A table of zinc vacancies and their outward shift of the neighbours, defect formation energy and maximum shift of a host atom

Below are calculated outward shift of the neighbours, defect formation energy and maximum shift of a host atom for 16 zinc vacancies. The calculations used PBEsol and ran in VASP.

```
crystal     crystal structure                                                                                defect  mean outward shift of neighbours (Å)  defect formation energy (eV)  max. shift of a host atom (Å)
Zn2AgAu               Heusler                                                          Zn vacancy, cell of 31 atoms                                 -0.08                           0.7                           0.17
ScTaZnRe                F-43m                                                          Zn vacancy, cell of 31 atoms                                 -0.09                           1.6                           0.13
Cu2ZnSnS4               I-42m                                                          Zn vacancy, cell of 31 atoms                                 -0.12                           2.2                           0.12
Zn2InCuSe4              I-42m                                                          Zn vacancy, cell of 31 atoms                                 -0.16                           2.2                           0.16
ZnHgSeS                   R3m                                                          Zn vacancy, cell of 27 atoms                                  0.01                           2.4                           0.29
MgZn5Se6                 Pmm2                                            Zn vacancy (site 2 of 3), cell of 23 atoms                                 -0.15                           3.3                           0.26
ZnCdSeS                   R3m                                                          Zn vacancy, cell of 27 atoms                                 -0.10                           3.6                           0.17
Zn2CdHgS4                P3m1  Zn vacancy (site 1 of 2), +2.4% biaxial strain in the (0001) plane, cell of 31 atoms                                  0.01                           3.7                           0.25
Zn3CdHgS5                 R3m                                            Zn vacancy (site 2 of 3), cell of 29 atoms                                  0.00                           3.8                           0.12
Mg3ZnO4                 Pm-3m                                                          Zn vacancy, cell of 31 atoms                                  0.14                           3.9                           0.14
Zn6Cd2SeS7               P3m1                                            Zn vacancy (site 3 of 6), cell of 47 atoms                                 -0.02                           4.0                           0.13
ZnGa2S4                   I-4                                                          Zn vacancy, cell of 34 atoms                                 -0.12                           4.1                           0.13
ZnN2O6                   Pa-3                                                          Zn vacancy, cell of 35 atoms                                  0.12                           5.4                           0.15
ZnCdO2                   P3m1                                            Zn vacancy (site 1 of 2), cell of 31 atoms                                  0.20                           5.7                           0.22
Mg2Zn3O5                  R3m                                            Zn vacancy (site 3 of 3), cell of 29 atoms                                  0.23                           5.7                           0.26
Ba2ZnWO6                Fm-3m                                                          Zn vacancy, cell of 39 atoms                                  0.04                           6.0                           0.07
```

Sort the crystals by defect formation energy, and the outward shift of the neighbours mostly climbs along with it. The Zn vacancy in ZnGa2S4 and the Zn vacancy in ZnHgSeS go against the trend. The defect formation energy is 4.1 eV for the Zn vacancy in ZnGa2S4 and 2.4 eV for the Zn vacancy in ZnHgSeS. But the outward shift of the neighbours is -0.12 Å for the Zn vacancy in ZnGa2S4 and 0.01 Å for the Zn vacancy in ZnHgSeS, so it is smaller for the Zn vacancy in ZnGa2S4. The Zn vacancy in MgZn5Se6 and the Zn vacancy in Zn2AgAu also go against the trend. The Zn vacancy in MgZn5Se6 has the higher defect formation energy, 3.3 eV against 0.7 eV. Yet its outward shift of the neighbours is smaller, at -0.15 Å against -0.08 Å. At the top for outward shift of the neighbours stands the Zn vacancy in Mg2Zn3O5, with 0.23 Å. At the bottom stands the Zn vacancy in Zn2InCuSe4, with -0.16 Å.

Each defect is neutral. Its energy is given for atoms exchanged with the pure elements.